Listed are 7 crystals of space group P1 that contain oxygen together with their density and band gap. The values were calculated in VASP with PBE+D3(BJ). As a rule, the band gaps obtained with PBE+D3(BJ) are smaller than measured band gaps.

\begin{tabular}{lrr}
\hline
crystal & density (g/cm³) & band gap (eV) \\
\hline
H14C4N10Cl2O & 1.49 & 4.13 \\
AgH8O4F & 2.01 & 3.09 \\
H16CO7 & 0.86 & 4.52 \\
H23C2NO10 & 0.95 & 4.70 \\
MgH16Cl2O8 & 1.30 & 3.78 \\
Ba7Ti8O24 & 5.46 & 0.00 \\
WBrCl3O & 4.37 & 1.60 \\
\hline
\end{tabular}

For most pairs of crystals in the table, the one with the larger band gap has the lower density. One departure from this pattern concerns H14C4N10Cl2O and MgH16Cl2O8. The band gap of H14C4N10Cl2O is larger (4.13 eV against 3.78 eV), while its density is higher (1.49 g/cm³ against 1.30 g/cm³).